Gap between filled and empty levels and maximum atomic spin moment of point defects in crystals that contain rubidium

For 9 point defects in crystals that contain rubidium we calculated the gap between filled and empty levels and maximum atomic spin moment with PBEsol in SIESTA 5.4.2, and the results are gathered in the table below. Before these calculations, all structures were relaxed with r2SCAN.

| crystal | crystal structure | defect | gap between filled and empty levels (eV) | max. spin moment of an atom (μB) |
|---|---|---|---|---|
| Rb3Cr2Cl9 | P6_3/mmc | Ta-doped, cell of 28 atoms | 0.000 | 3.2 |
| Rb4MoS4 | P-43m | S vacancy, cell of 35 atoms | 0.323 | 1.6 |
| CsRbNi2Cl6 | P-6m2 | Cl vacancy (site 1 of 2), cell of 29 atoms | 0.215 | 1.4 |
| Rb2TeSe4 | C2/m | 25% Nb | 0.325 | 1.1 |
| Rb3As5O9 | P31m | Si-doped, cell of 34 atoms | 1.573 | 0.6 |
| Rb4Ni3Pd3S8 | C2 | Ga-doped, cell of 36 atoms | 0.043 | 0.6 |
| RbCdF3 | cubic perovskite | Ag-doped, cell of 35 atoms | 0.000 | 0.5 |
| Rb2TiCu2S4 | P4_2/mcm | 6.25% P | 0.205 | 0.4 |
| RbAsF6 | R-3 | F vacancy, cell of 23 atoms | 0.768 | 0.4 |

In this table the gap between filled and empty levels and the maximum atomic spin moment show no clear relation to each other.